The calculations cover 10 crystals that contain magnesium. They were run with r2SCAN in VASP. The table collects the resulting band gap, isotopically pure lattice thermal conductivity at 300 K and volume per atom. The column for mean atomic mass comes from the chemical formula alone.

| crystal | structure | mean atomic mass (u) | band gap (eV) | lattice thermal conductivity at 300 K, single isotopes (W/(m K)) | volume per atom (Å³) |
|---|---|---|---|---|---|
| Mg2SeS | I-42d | 39.91 | 3.643 | 15.15 | 24.309 |
| LiMgSb | P6_3mc | 51.00 | 1.511 | 4.86 | 24.335 |
| MgBeSe2 | P-4m2 | 47.81 | 3.311 | 27.22 | 21.453 |
| K2Mg2SbP | P4mm | 46.59 | 1.658 | 2.90 | 28.372 |
| BaMg2AsP | P3m1 | 58.37 | 1.420 | 5.59 | 25.994 |
| MgTe | wurtzite | 75.95 | 3.159 | 17.12 | 33.734 |
| Cs2Mg2SbP | P4mm | 77.86 | 1.321 | 1.70 | 32.767 |
| Mg3ZnSi2O8 | R-3m | 23.03 | 4.550 | 16.40 | 9.417 |
| MgTe | P4_2/mnm | 75.95 | 3.080 | 6.08 | 35.147 |
| MgHgTe2 | I-42d | 120.02 | 1.228 | 1.04 | 34.594 |

The range of the isotopically pure lattice thermal conductivity at 300 K runs from 1.04 W/(m K) for MgHgTe2 to 27.22 W/(m K) for MgBeSe2. Crystals with a higher isotopically pure lattice thermal conductivity at 300 K mostly have a larger band gap as well. This is a tendency, not a strict rule. MgBeSe2 and Mg3ZnSi2O8 do not fit the tendency. MgBeSe2 has a higher isotopically pure lattice thermal conductivity at 300 K (27.22 W/(m K), against 16.40 W/(m K) for Mg3ZnSi2O8). Its band gap is smaller all the same (3.311 eV, against 4.550 eV). Split the table into two groups. The 3 crystals that contain antimony average 3.15 W/(m K) in isotopically pure lattice thermal conductivity at 300 K. The rest average 12.66 W/(m K).